# Exercise: comparing density of states near the Fermi level, density and mean nearest-neighbour distance across crystals that contain germanium

We start from a table of 9 crystals that contain germanium. The columns give the density of states near the Fermi level, density and mean nearest-neighbour distance, which were obtained from PBEsol calculations run in VASP. The mean atomic mass is not a result of the calculations. It follows directly from the chemical formula.

```
crystal	structure	mean atomic mass (u)	DOS within 0.2 eV of the Fermi level (states/eV per atom)	density (g/cm³)	mean nearest-neighbour distance (Å)
Ge4C	I-4m2	60.5	0.09	5.624	2.2403
CdGeN2	P3m1	53.3	0.13	6.577	1.9239
CoPd3Si2Ge2	P4mm	72.5	0.23	8.639	2.4599
Pd2Pt2SiGe3	Pm	106.1	0.26	11.215	2.4629
ZnCu6Ge	P-6m2	64.9	0.30	8.986	2.5568
NbSiGeC	P3m1	51.4	0.35	5.287	2.0815
NiGeC	half-Heusler	47.8	0.38	6.869	2.2409
GePb	P3m1	139.9	0.39	8.776	2.8016
CsGe	Cmcm	102.8	0.63	4.477	3.0838
```

The largest mean nearest-neighbour distance in the table belongs to CsGe (3.0838 Å). The smallest belongs to CdGeN2 (1.9239 Å). There is a clear tendency here: where the mean atomic mass is higher, the mean nearest-neighbour distance is usually larger too. An exception appears with CdGeN2 and NiGeC. Although CdGeN2 has the higher mean atomic mass (53.3 u against 47.8 u), its mean nearest-neighbour distance of 1.9239 Å is smaller than the 2.2409 Å of NiGeC.